Entries: 9 fluorine-doped crystals that contain oxygen. For each, gap between filled and empty levels, maximum atomic spin moment, change in volume per atom and distance to the site's neighbours as calculated with PBE (unnamed code).

| crystal | crystal structure | defect | gap between filled and empty levels (eV) | max. spin moment of an atom (μB) | change in volume (%) | mean distance to neighbours (Å) |
|---|---|---|---|---|---|---|
| LaYGeO5 | Pc | F-doped, cell of 32 atoms | 0.60 | 0.145 | 2.154 | 2.23 |
| Mg2TiGeO6 | R3 | F-doped, cell of 40 atoms | 0.04 | 0.336 | 1.049 | 2.17 |
| Sr2VGaO6 | Fm-3m | F-doped, cell of 40 atoms | 0.00 | 0.241 | 0.749 | 2.09 |
| MnAlO3 | P-1 | F-doped, cell of 30 atoms | 0.46 | 3.788 | 1.593 | 2.01 |
| V2Cd2O7 | C2/m | F-doped, cell of 33 atoms | 0.00 | 0.261 | −0.143 | 1.97 |
| ZrHfSi2O8 | I-4 | F-doped, cell of 24 atoms | 0.02 | 0.291 | 1.735 | 1.72 |
| LuScSi2O7 | C2 | F-doped, cell of 33 atoms | 0.00 | 0.225 | 1.795 | 1.70 |
| VS2O8 | R3 | F-doped, cell of 33 atoms | 0.13 | 1.204 | 1.982 | 1.68 |
| SnSiO4 | C222_1 | F-doped, cell of 24 atoms | 0.57 | 0.114 | 5.530 | 1.63 |

The 3 crystals that contain vanadium average 0.04 eV in gap between filled and empty levels. The others average 0.28 eV. Crystals with a larger change in volume per atom mostly have a larger gap between filled and empty levels as well. F-doped LuScSi2O7 and F-doped Mg2TiGeO6 go against the trend. Change in volume per atom: 1.795 % and 1.049 %. Gap between filled and empty levels: 0.00 eV and 0.04 eV, so the gap between filled and empty levels of F-doped LuScSi2O7 is smaller.